Each row of the table is one of 13 crystals of space group Pmmm, and the columns give the maximum atomic spin moment and Drude plasma energy. These numbers were not measured but calculated, with PBEsol in VASP.

| crystal | max. spin moment of an atom (μB) | Drude plasma energy (eV) |
|---|---|---|
| CoNi2Pt | 1.79 | 5.9 |
| AlCo2Ni | 1.04 | 4.7 |
| Fe2CoPt | 2.66 | 5.9 |
| MnNi2Pt | 3.12 | 5.0 |
| FeCoPd2 | 2.95 | 6.0 |
| AlCoNiPt | 1.22 | 4.4 |
| TiTaCoRu | 1.20 | 4.6 |
| TiAlCoRh | 0.54 | 4.0 |
| Co2NiPt | 1.72 | 6.1 |
| FeCo3 | 2.44 | 6.3 |
| TiAlCoIr | 0.82 | 3.6 |
| MnCo2Pt | 1.47 | 5.2 |
| CoCu2Pt | 1.74 | 5.6 |

The Drude plasma energy spans a range from 3.6 eV for TiAlCoIr up to 6.3 eV for FeCo3. These are the lowest and highest values in the table. In this table, a larger maximum atomic spin moment mostly comes with a higher Drude plasma energy. We should read this as a tendency, since not every pair of crystals follows it. MnNi2Pt does not follow this pattern. Its maximum atomic spin moment of 3.12 μB is larger than the 1.72 μB of Co2NiPt, yet its Drude plasma energy, 5.0 eV, is lower than that of Co2NiPt (6.1 eV). The 4 crystals that contain aluminium have a mean Drude plasma energy of 4.2 eV, while the rest have a mean of 5.6 eV.